**Computed change in volume per atom and gap between filled and empty levels of selected point defects in crystals that contain carbon**

The table lists the change in volume per atom and gap between filled and empty levels of 6 point defects in crystals that contain carbon, calculated with r2SCAN in the unnamed plane-wave code.

| crystal | crystal structure | defect | change in volume (%) | gap between filled and empty levels (eV) |
|---|---|---|---|---|
| SiC | P6_3mc | 12.5% B | 2.63 | 0.00 |
| ZrSiC2 | R3m | Ga-doped, cell of 28 atoms | 1.23 | 0.00 |
| HfSi5C6 | Pm | B-doped, cell of 24 atoms | 1.96 | 0.00 |
| LaCO | C2/m | Ti-doped, cell of 24 atoms | -6.73 | 0.16 |
| KCSN | Pbcm | O-doped, cell of 32 atoms | -0.04 | 1.81 |
| Hf2CN4 | P-3m1 | Sn-doped, cell of 28 atoms | 0.70 | 2.06 |

On average, the gap between filled and empty levels is 0.00 eV for the 3 crystals that contain silicon and 1.34 eV for the rest. The gap between filled and empty levels and the change in volume per atom tend to move in opposite directions: a larger gap between filled and empty levels usually goes with a smaller change in volume per atom. Sn-doped Hf2CN4 goes against this tendency: its gap between filled and empty levels is larger than that of Ti-doped LaCO (2.06 eV against 0.16 eV), yet its change in volume per atom is larger (0.70 % against -6.73 %).